The defect formation energy, maximum shift of a host atom and outward shift of the neighbours of point defects in crystals that contain zirconium

The following table holds the defect formation energy, maximum shift of a host atom and outward shift of the neighbours of 16 point defects in crystals that contain zirconium. Each value was obtained from a MACE-MPA-0 calculation in MACE 0.3.16.

| crystal | crystal structure | defect | defect formation energy (eV) | max. shift of a host atom (Å) | mean outward shift of neighbours (Å) |
|---|---|---|---|---|---|
| ZrHfS4 | – | Hf-on-Zr antisite, sheet, cell of 36 atoms | -0.21 | 0.024 | -0.02 |
| Zr4CrN5 | Immm | Zr vacancy (site 1 of 2), cell of 29 atoms | 2.86 | 0.093 | 0.07 |
| ZrHf3C2N2 | Pmm2 | N vacancy (next to 6 Hf), cell of 31 atoms | 3.86 | 0.079 | 0.06 |
| Zr3HfO8 | Pmm2 | Zr vacancy (site 1 of 2), cell of 23 atoms | 15.28 | 0.429 | 0.30 |
| ZrRuP | P-62m | Ru-on-P antisite (next to 6 Ru and 3 Zr), cell of 27 atoms | 2.73 | 0.233 | 0.08 |
| Zr2SnC | P6_3/mmc | C vacancy, cell of 31 atoms | 3.03 | 0.047 | 0.04 |
| ZrAl3 | I4/mmm | Al-on-Zr antisite, cell of 36 atoms | 0.83 | 0.049 | -0.01 |
| ZrHfTi4N6 | C2/m | Ti vacancy (site 1 of 2), cell of 23 atoms | 3.41 | 0.089 | 0.07 |
| Zr3Ni3Sb4 | I-43d | Ni-on-Zr antisite, cell of 40 atoms | 2.59 | 0.245 | 0.01 |
| Zr2HfTiSi4O16 | C2 | Si vacancy (site 1 of 3), cell of 23 atoms | 12.63 | 0.260 | 0.20 |
| ZrAs | rock salt | As vacancy, cell of 31 atoms | 0.47 | 0.053 | 0.05 |
| Zr2HfTiN2 | Amm2 | Hf vacancy, cell of 23 atoms | 2.96 | 0.181 | 0.11 |
| ZrHfC2 | P4/mmm | Hf vacancy, cell of 31 atoms | 8.18 | 0.119 | 0.11 |
| Zr2TiN3 | P2/m | Ti vacancy, cell of 23 atoms | 2.68 | 0.154 | 0.14 |
| ZrHf3O8 | P-4m2 | Zr-on-Hf antisite (site 2 of 2), cell of 48 atoms | 0.59 | 0.030 | 0.03 |
| ZrHf2TiO8 | I-4 | Zr-on-Hf antisite (8-fold site), cell of 48 atoms | 0.60 | 0.027 | 0.02 |

Of all crystals in the table, the Zr vacancy in Zr3HfO8 has the largest maximum shift of a host atom, at 0.429 Å. The smallest maximum shift of a host atom belongs to the Hf-on-Zr antisite in ZrHfS4, at 0.024 Å. As a rule, a larger maximum shift of a host atom goes with a larger outward shift of the neighbours, though the rule need not hold for every pair. Compare the Ni-on-Zr antisite in Zr3Ni3Sb4 with the Ti vacancy in ZrHfTi4N6. The maximum shift of a host atom is 0.245 Å for the Ni-on-Zr antisite in Zr3Ni3Sb4 and 0.089 Å for the Ti vacancy in ZrHfTi4N6. The outward shift of the neighbours, however, is 0.01 Å for the Ni-on-Zr antisite in Zr3Ni3Sb4 and 0.07 Å for the Ti vacancy in ZrHfTi4N6, so it is smaller for the Ni-on-Zr antisite in Zr3Ni3Sb4. The defects are taken as neutral. Any atom added or removed is exchanged with its pure element.